# Computed lattice parameter a and density of selected crystals of space group I222

The lattice parameter a and density shown for the following 10 crystals of space group I222 were obtained by calculation, with PBEsol as the method and GPAW as the code.

\begin{tabular}{lrr}
\hline
crystal & a (Å) & density (g/cm³) \\
\hline
K4CrCuS4 & 5.99 & 2.7 \\
ZrHf4SnO12 & 6.13 & 4.2 \\
Na4ZnCdS4 & 6.18 & 3.0 \\
GaInS2 & 6.27 & 4.7 \\
GaInSe2 & 6.47 & 5.9 \\
Al2GaInTe4 & 6.60 & 5.7 \\
BaTiAg2Se4 & 6.61 & 5.7 \\
GaInTe2 & 6.83 & 6.5 \\
AlGaIn2Te4 & 6.85 & 6.2 \\
GaIn2TlTe4 & 6.90 & 7.1 \\
\hline
\end{tabular}

Crystals with a larger lattice parameter a tend to have a higher density as well. One exception is BaTiAg2Se4. Its lattice parameter a of 6.61 Å is larger than the 6.47 Å of GaInSe2, but its density, 5.7 g/cm³, is lower than that of GaInSe2, 5.9 g/cm³. Of the crystals listed, 4 contain tellurium. Their mean lattice parameter a is 6.79 Å, compared with 6.28 Å for the others.

Whether every crystal here can be made is beyond what these calculations show. Some of them exist only on paper.